### Surface energy and mean nearest-neighbour distance of films that contain vanadium

For 11 films that contain vanadium, we calculated the surface energy and mean nearest-neighbour distance with PET-OMat-S, using UPET. The results are collected in the table below.

| crystal | crystal structure | film | surface energy (J/m²) | mean nearest-neighbour distance (Å) |
|---|---|---|---|---|
| V2Cd2O7(110) | C2/m | 5.4 Å | 0.383 | 1.8261 |
| YVO4(001) | I4_1/a | 11.1 Å | 0.620 | 1.8427 |
| VMnBi2(11-20) | P-3m1 | 8.4 Å | 0.733 | 2.7978 |
| V3Cu2(001) | I4/mmm | 6.9 Å | 1.935 | 2.5632 |
| VNiSi(110) | half-Heusler | 5.8 Å | 2.071 | 2.3207 |
| V2PC(11-20) | P6_3/mmc | 4.6 Å | 2.360 | 2.0817 |
| TaVP2(100) | Imm2 | 9.7 Å | 2.541 | 2.4018 |
| VNi2(100) | Immm | 6.2 Å | 2.663 | 2.4117 |
| VAlFe2(110) | Heusler | 6.0 Å | 2.753 | 2.4391 |
| VCo3(100) | I4/mmm | 5.2 Å | 2.852 | 2.4440 |
| VN(11-20) | WC type | 6.8 Å | 3.113 | 1.9856 |

No systematic connection between the mean nearest-neighbour distance and the surface energy is apparent in these results. The largest mean nearest-neighbour distance in the table belongs to VMnBi2(11-20) (2.7978 Å), and the smallest to V2Cd2O7(110) (1.8261 Å).